## Computed mean nearest-neighbour distance, transverse speed of sound and shear modulus for crystals that contain hafnium

The following table gives calculated mean nearest-neighbour distance, transverse speed of sound and shear modulus for 10 crystals that contain hafnium. The calculations used MACE-MPA-0 and were carried out in MACE. Whether all of these crystals can be made is not something these calculations show, and a few exist only on paper.

| crystal | structure | mean nearest-neighbour distance (Å) | transverse speed of sound (km/s) | shear modulus (GPa) |
|---|---|---|---|---|
| Ca2ZrHfS6 | Pmc2_1 | 2.5828 | 2.505 | 25.79 |
| ZrHfTi2Si8 | Cm | 2.5341 | 4.396 | 102.78 |
| ZrHfCo3NiSi4 | P2 | 2.3698 | 3.552 | 95.34 |
| HfVSiC | R3m | 2.2519 | 2.681 | 58.61 |
| ZrHf2Nb2N5 | R-3m | 2.2366 | 3.301 | 110.89 |
| HfTa2NbV2C4 | Pc | 2.1430 | 3.246 | 111.42 |
| Sr2HfGeO6 | Fm-3m | 2.1121 | 3.813 | 100.00 |
| ZrHfSn2O8 | P-4m2 | 2.0778 | 2.287 | 31.83 |
| HfTi2MoO8 | C2/m | 1.9999 | 3.788 | 85.14 |
| Y2HfSiO7 | Cm | 1.8640 | 2.688 | 36.29 |

Of the crystals listed, HfTa2NbV2C4 has the highest shear modulus (111.42 GPa) and Ca2ZrHfS6 has the lowest shear modulus (25.79 GPa). Sorting by shear modulus and by transverse speed of sound gives broadly similar orders, since crystals with a higher shear modulus tend to have a higher transverse speed of sound. A counterexample: HfTa2NbV2C4 (shear modulus 111.42 GPa, transverse speed of sound 3.246 km/s) and Sr2HfGeO6 (shear modulus 100.00 GPa, transverse speed of sound 3.813 km/s). The shear modulus of HfTa2NbV2C4 is higher, yet its transverse speed of sound is lower.